For 6 crystals that contain iron, the net spin moment per atom outside the frozen 4f shells and volume per atom were calculated with PBE, using VASP. The results are collected in the table that follows. Unlike the other columns, the mean atomic mass was not calculated but derived from each formula.

| crystal | structure | net moment per atom, without frozen 4f (μB) | volume per atom (Å³) | mean atomic mass (u) |
|---|---|---|---|---|
| NdAl10Fe2 | Cmcm | 0.0 | 15.90 | 40.4 |
| ErAl7Fe5 | Imm2 | 0.6 | 14.35 | 48.9 |
| SmDyFe17 | R3m | 2.0 | 13.55 | 66.4 |
| TbFe11W | Imm2 | 1.6 | 12.98 | 73.6 |
| Sm2Fe3Ge5 | Ibam | 0.3 | 16.97 | 83.1 |
| Pr7InFe4Ge12 | P4/m | 0.2 | 20.87 | 91.5 |

Among these crystals, SmDyFe17 has the largest net spin moment per atom outside the frozen 4f shells, at 2.0 μB, and NdAl10Fe2 the smallest, at 0.0 μB. A larger volume per atom usually goes along with a smaller net spin moment per atom outside the frozen 4f shells, although the pattern is not strict. One departure from the rule concerns SmDyFe17 and TbFe11W. Although SmDyFe17 has the larger volume per atom (13.55 Å³, compared with 12.98 Å³), its net spin moment per atom outside the frozen 4f shells of 2.0 μB is larger than the 1.6 μB of TbFe11W.